### Distance to the site's neighbours, maximum atomic spin moment and substitution energy of copper-doped crystals

The table below lists the distance to the site's neighbours, maximum atomic spin moment and substitution energy of 11 copper-doped crystals, all calculated with PBEsol in VASP 6.6.1.

```json
[
  {"crystal": "CoNi3O4", "crystal structure": "P2/m", "defect": "Cu-doped, cell of 32 atoms", "mean distance to neighbours (Å)": 2.12, "max. spin moment of an atom (μB)": 2.29, "substitution energy (eV)": 0.27},
  {"crystal": "ZnCdO2", "crystal structure": "P3m1", "defect": "Cu-doped, −0.75% biaxial strain in the (0001) plane, cell of 36 atoms", "mean distance to neighbours (Å)": 1.99, "max. spin moment of an atom (μB)": 0.57, "substitution energy (eV)": 2.56},
  {"crystal": "Mg2ZnO3", "crystal structure": "P-3m1", "defect": "Cu-doped, cell of 24 atoms", "mean distance to neighbours (Å)": 2.13, "max. spin moment of an atom (μB)": 0.60, "substitution energy (eV)": 2.22},
  {"crystal": "Al2CoPt", "crystal structure": "P4/mmm", "defect": "Cu-doped, cell of 32 atoms", "mean distance to neighbours (Å)": 2.52, "max. spin moment of an atom (μB)": 0.75, "substitution energy (eV)": 0.81},
  {"crystal": "MnNiSb", "crystal structure": "half-Heusler", "defect": "Cu-doped, cell of 24 atoms", "mean distance to neighbours (Å)": 2.57, "max. spin moment of an atom (μB)": 3.71, "substitution energy (eV)": 0.89},
  {"crystal": "Co5O8", "crystal structure": "F-43m", "defect": "Cu-doped, cell of 26 atoms", "mean distance to neighbours (Å)": 1.92, "max. spin moment of an atom (μB)": 2.52, "substitution energy (eV)": 0.62},
  {"crystal": "Mg3H3N", "crystal structure": "Pm-3m", "defect": "Cu-doped, cell of 28 atoms", "mean distance to neighbours (Å)": 2.03, "max. spin moment of an atom (μB)": 0.40, "substitution energy (eV)": 2.84},
  {"crystal": "ZnGeO3", "crystal structure": "R3c", "defect": "Cu-doped, cell of 40 atoms", "mean distance to neighbours (Å)": 2.01, "max. spin moment of an atom (μB)": 0.61, "substitution energy (eV)": 2.41},
  {"crystal": "MgZn4CdO6", "crystal structure": "Pmm2", "defect": "Cu-doped, cell of 24 atoms", "mean distance to neighbours (Å)": 1.97, "max. spin moment of an atom (μB)": 0.56, "substitution energy (eV)": 2.48},
  {"crystal": "MgZn2O3", "crystal structure": "Cm", "defect": "Cu-doped, cell of 36 atoms", "mean distance to neighbours (Å)": 1.98, "max. spin moment of an atom (μB)": 0.58, "substitution energy (eV)": 5.13},
  {"crystal": "CdSnO3", "crystal structure": "Pnma", "defect": "Cu-doped, cell of 40 atoms", "mean distance to neighbours (Å)": 2.59, "max. spin moment of an atom (μB)": 0.57, "substitution energy (eV)": 2.21}
]
```

In terms of substitution energy, the table spans from Cu-doped CoNi3O4, at 0.27 eV, up to Cu-doped MgZn2O3, at 5.13 eV. In most cases, a crystal with a larger maximum atomic spin moment than another has a lower substitution energy. An example of an exception is provided by Cu-doped MgZn2O3 and Cu-doped MgZn4CdO6. The maximum atomic spin moment is larger for Cu-doped MgZn2O3 (0.58 μB) than for Cu-doped MgZn4CdO6 (0.56 μB), but the substitution energy is higher for Cu-doped MgZn2O3, at 5.13 eV against 2.48 eV. These energies describe neutral defects and are referred to the pure elements as the source and sink of atoms.